The table below collects the bulk modulus and lattice parameter b for 8 crystals of space group Ama2. Every value comes from a SevenNet-0 calculation carried out in SevenNet 0.13.0.

| crystal | bulk modulus (GPa) | b (Å) |
|---|---|---|
| CuAgHgSnSe4 | 39 | 8.3135 |
| MgZnSn2As4 | 45 | 8.4701 |
| Zn2AlCuTe4 | 47 | 8.6472 |
| Zn2SnPbAs4 | 49 | 8.3448 |
| Zn2SiSnAs4 | 52 | 8.1573 |
| Nb2VNi | 192 | 7.0434 |
| Cr2PtW | 256 | 7.0356 |
| ReW2Mo | 347 | 7.1026 |

- In general, the lattice parameter b runs against the bulk modulus: where the bulk modulus is higher, the lattice parameter b is usually smaller.
- One departure from this trend is Zn2AlCuTe4: its bulk modulus of 47 GPa is higher than that of CuAgHgSnSe4 (39 GPa), yet its lattice parameter b, 8.6472 Å, is larger than the 8.3135 Å of CuAgHgSnSe4.
- The mean bulk modulus is 46 GPa among the 4 crystals that contain tin and 210 GPa among the rest.
- The bulk modulus ranges from 39 GPa for CuAgHgSnSe4 up to 347 GPa for ReW2Mo.